We calculated the band gap, density and volume per atom of 7 crystals that contain lead with PBE+D3(BJ), using GPAW, and list them in the table. Unlike the other columns, the mean atomic mass is not calculated but taken from the chemical formula.

```
crystal      structure  mean atomic mass (u)  band gap (eV)  density (g/cm³)  volume per atom (Å³)
SnPbBr6             R3                   101          1.577            4.912                34.027
HgPbSe2          P-6m2                   141          0.000            6.973                33.681
CdPbSeS          P-6m2                   108          0.000            5.564                32.133
LaSnPb2         P4/mmm                   168          0.000            9.799                28.470
PtPb2             P31m                   203          0.000           13.537                24.922
Ca2SnPbF8         P4mm                    47          3.338            5.011                15.412
Li2Mg2Pb2O5      P-3m1                    51          0.229            7.104                11.833
```

The highest density belongs to PtPb2 (13.537 g/cm³) and the lowest to SnPbBr6 (4.912 g/cm³). Crystals with a higher density tend to have a higher mean atomic mass as well. Not every pair fits, however. Compared with CdPbSeS, Li2Mg2Pb2O5 has the higher density, 7.104 g/cm³ against 5.564 g/cm³, and still its mean atomic mass of 51 u is lower than the 108 u of CdPbSeS. That CdPbSeS is less dense than Li2Mg2Pb2O5 despite its heavier atoms is explained by its larger volume per atom, 32.133 Å³ compared with 11.833 Å³. Because density equals the mean atomic mass over the volume per atom, the extra room wins. HgPbSe2 and Li2Mg2Pb2O5 have nearly the same density, 6.973 g/cm³ and 7.104 g/cm³, but clearly different mean atomic masses, 141 u and 51 u.